**Maximum atomic spin moment and Fermi velocity calculated for crystals of three elements**

Using GPAW with PBEsol, we computed the maximum atomic spin moment and Fermi velocity of 7 crystals of three elements, and the table reports the results. The geometries were taken from a preceding relaxation with rev-vdW-DF2. Only the mean atomic mass is not a computed quantity here, as it is determined by the formula.

<table>
<tr><th>crystal</th><th>max. spin moment of an atom (μB)</th><th>mean Fermi velocity (×10⁵ m/s)</th><th>mean atomic mass (u)</th></tr>
<tr><td>CrTeSe (P3m1)</td><td>2.45</td><td>4.4</td><td>86.19</td></tr>
<tr><td>Mn2BiBr (R3m)</td><td>2.96</td><td>2.6</td><td>99.69</td></tr>
<tr><td>Mn2PBr (P3m1)</td><td>3.41</td><td>1.8</td><td>55.19</td></tr>
<tr><td>CrSeS (P3m1)</td><td>2.25</td><td>3.3</td><td>54.34</td></tr>
<tr><td>Mn2AsBr (R3m)</td><td>3.16</td><td>2.6</td><td>66.18</td></tr>
<tr><td>Mn2SbBr (R3m)</td><td>3.01</td><td>2.5</td><td>77.89</td></tr>
<tr><td>Mn2PBr (R3m)</td><td>3.41</td><td>2.2</td><td>55.19</td></tr>
</table>

A larger maximum atomic spin moment is mostly accompanied by a lower Fermi velocity in this set, though not in every case. An example that departs from the trend is CrTeSe. Its maximum atomic spin moment of 2.45 μB lies above the 2.25 μB of CrSeS, yet its Fermi velocity is higher: 4.4 ×10⁵ m/s against 3.3 ×10⁵ m/s. The highest Fermi velocity in the table belongs to CrTeSe (4.4 ×10⁵ m/s), and the lowest to Mn2PBr (P3m1) (1.8 ×10⁵ m/s). Along Mn2PBr (R3m) 2.2 ×10⁵ m/s, Mn2AsBr 2.6 ×10⁵ m/s, Mn2SbBr 2.5 ×10⁵ m/s, Mn2BiBr 2.6 ×10⁵ m/s, where a single element moves down its group, the Fermi velocity neither rises nor falls consistently.